The ionisation energy and band gap of 8 films that contain sulfur are listed in the table below. All values were calculated at the LDA level with Quantum ESPRESSO 7.5. The atomic positions and cell parameters had been optimized with r2SCAN before these calculations were performed.

| crystal | crystal structure | film | ionisation energy (eV) | band gap (eV) |
|---|---|---|---|---|
| LaSO(110) | Cmce | 10.7 Å | 3.90 | 1.73 |
| K2S(111) | antifluorite | 4.2 Å | 3.39 | 1.88 |
| TlBS3(010) | P2_1/c | 5.9 Å | 4.91 | 1.98 |
| Ba2S3(110) | I4_1md | 8.3 Å | 4.62 | 2.02 |
| ZnS(10-10) | wurtzite | 13.1 Å | 6.18 | 2.07 |
| Zn2BeS3(11-20) | P3m1 | 5.5 Å | 6.42 | 2.35 |
| Mg3Se2S(11-20) | P3m1 | 8.3 Å | 6.40 | 2.73 |
| CaSO4(001) | Cmcm | 7.0 Å | 7.41 | 5.44 |

A tendency for the ionisation energy to be higher in crystals whose band gap is larger can be seen in the table. Contrary to this tendency, K2S(111) has a larger band gap than LaSO(110) (1.88 eV against 1.73 eV), while its ionisation energy is lower (3.39 eV against 3.90 eV). The lowest ionisation energy is obtained for K2S(111), with 3.39 eV, and the highest for CaSO4(001), with 7.41 eV.